The table below lists density, volume per atom and formation energy for 16 crystals that contain copper, calculated with MACE-MPA-0 in MACE. The mean atomic masses were worked out from the formulas alone.

| crystal | density (g/cm³) | volume per atom (Å³) | formation energy (eV/atom) | mean atomic mass (u) |
|---|---|---|---|---|
| KMnCuCl6 (P312) | 2.499 | 27.34 | −1.16 | 41.1 |
| CuSe (wurtzite) | 5.570 | 21.24 | −0.13 | 71.3 |
| TaNbCu2S6 (Pmc2_1) | 4.770 | 20.66 | −0.74 | 59.3 |
| Cu2AuPdSn2 (I4mm) | 10.228 | 18.07 | −0.18 | 111.3 |
| InCuAg2 (Pmm2) | 9.238 | 17.71 | 0.07 | 98.5 |
| NbCu (R-3m) | 8.269 | 15.71 | 0.25 | 78.2 |
| Al2Ni2CuPt (P-4m2) | 7.630 | 15.60 | −0.21 | 71.7 |
| LaNi4Cu (P-6m2) | 8.239 | 14.69 | −0.27 | 72.9 |
| CoCu2 (fluorite) | 7.043 | 14.62 | 0.68 | 62.0 |
| Li3Cu3AsP (P3m1) | 4.687 | 14.05 | −0.36 | 39.7 |
| NiCu2Sn (Ama2) | 9.105 | 13.88 | −0.06 | 76.1 |
| LaYCuO4 (Aem2) | 6.326 | 13.33 | −2.71 | 50.8 |
| Cu4Mo (I4/m) | 9.073 | 12.82 | 0.29 | 70.0 |
| BaYCu2O5 (P4/mmm) | 6.245 | 12.80 | −2.00 | 48.1 |
| Al2CoCu (P4/mmm) | 5.968 | 12.27 | −0.42 | 44.1 |
| CoNiCu (Imm2) | 8.902 | 11.26 | 0.09 | 60.4 |

- Broadly, a higher density comes with a higher mean atomic mass in this table, although the pattern is not strict.
- LaYCuO4 and CuSe go against this tendency. LaYCuO4 has the higher density (6.326 g/cm³ against 5.570 g/cm³), yet its mean atomic mass is lower (50.8 u against 71.3 u).
- One might expect CuSe to be denser than LaYCuO4, given its heavier atoms. It is less dense because its atoms take up more room: 21.24 Å³ per atom versus 13.33 Å³. With density being mean atomic mass over volume per atom, that is the full explanation.
- Cu2AuPdSn2 has the highest density here, at 10.228 g/cm³, and KMnCuCl6 the lowest, at 2.499 g/cm³.